**Calculated values of extinction coefficient at 193 nm, volume per atom and density across crystals of space group Pm**

The table that follows reports the extinction coefficient at 193 nm, volume per atom and density of 10 crystals of space group Pm, each calculated with PBEsol in VASP 6.6.1.

| crystal | extinction coefficient at 193 nm | volume per atom (Å³) | density (g/cm³) |
|---|---|---|---|
| Si5SnN8 | 0.8 | 11.34 | 3.9 |
| AlGa4In3P8 | 2.6 | 22.02 | 4.2 |
| Si3Sn3N8 | 1.0 | 13.23 | 5.0 |
| Ge4TeSeS2 | 2.4 | 22.45 | 5.2 |
| AlGa4In3As8 | 2.5 | 24.76 | 5.2 |
| AlGa4In3Sb8 | 2.2 | 30.90 | 5.5 |
| MgZnGa2In2O8 | 0.6 | 11.70 | 5.9 |
| Ge4Te3Se | 2.2 | 25.38 | 6.2 |
| AlGa4In3N8 | 1.3 | 12.72 | 6.2 |
| LaLu4Y3O12 | 1.1 | 13.56 | 7.9 |

Of all the entries, AlGa4In3P8 reaches the highest extinction coefficient at 193 nm, 2.6, whereas MgZnGa2In2O8 shows the lowest, 0.6. As a rule, though not without exceptions, a higher extinction coefficient at 193 nm goes along with a larger volume per atom in this set. Compare AlGa4In3P8 with AlGa4In3Sb8. The extinction coefficient at 193 nm is higher for AlGa4In3P8 (2.6 against 2.2), but the volume per atom of AlGa4In3P8 is smaller (22.02 Å³ against 30.90 Å³). The mean extinction coefficient at 193 nm is 1.0 among the 3 crystals that contain nitrogen and 1.9 among the rest.